Below, 10 point defects in crystals that contain zinc are compared by their outward shift of the neighbours and maximum shift of a host atom, each calculated with Stillinger-Weber as implemented in LAMMPS.

| crystal | crystal structure | defect | mean outward shift of neighbours (Å) | max. shift of a host atom (Å) |
|---|---|---|---|---|
| Zn2SeS | P3m1 | Se-on-S antisite (site 2 of 3), cell of 48 atoms | 0.1 | 0.07 |
| Zn2HgTe2Se | P3m1 | Hg-on-Te antisite (next to 4 Zn), cell of 24 atoms | 0.0 | 0.05 |
| Zn3Te2Se | P3m1 | Se-on-Te antisite (site 2 of 4), cell of 36 atoms | −0.1 | 0.15 |
| Zn5SeS4 | I-4 | Zn vacancy (next to 3 S and 1 Se), cell of 29 atoms | −0.4 | 0.41 |
| Zn3CdTe2SeS | Cm | Se-on-Te antisite, cell of 32 atoms | −0.1 | 0.13 |
| ZnS | R3m | Zn vacancy (site 1 of 5), cell of 29 atoms | −0.3 | 0.33 |
| Zn2TeSe | P3m1 | Zn vacancy (next to 1 Se and 3 Te), cell of 35 atoms | −0.2 | 0.35 |
| Zn3Cd3SeS5 | P3m1 | Cd vacancy (site 2 of 3), cell of 35 atoms | −0.5 | 0.49 |
| Zn2CdSe3 | P6_3mc | Zn vacancy (site 2 of 2), cell of 47 atoms | −0.4 | 0.41 |
| Zn4HgTe5 | R3m | Hg-on-Te antisite (site 1 of 5), cell of 30 atoms | 0.0 | 0.05 |

Taken as a group, the 5 crystals that contain tellurium show a mean maximum shift of a host atom of 0.15 Å. For the remaining crystals the mean is 0.34 Å. In this set the maximum shift of a host atom and the outward shift of the neighbours pull in opposite directions: where the maximum shift of a host atom is larger, the outward shift of the neighbours is mostly smaller. Still, there are departures from the trend, such as the Se-on-S antisite in Zn2SeS and the Hg-on-Te antisite in Zn2HgTe2Se. Here the Se-on-S antisite in Zn2SeS has the larger maximum shift of a host atom, at 0.07 Å against 0.05 Å, while its outward shift of the neighbours is larger, at 0.1 Å against 0.0 Å.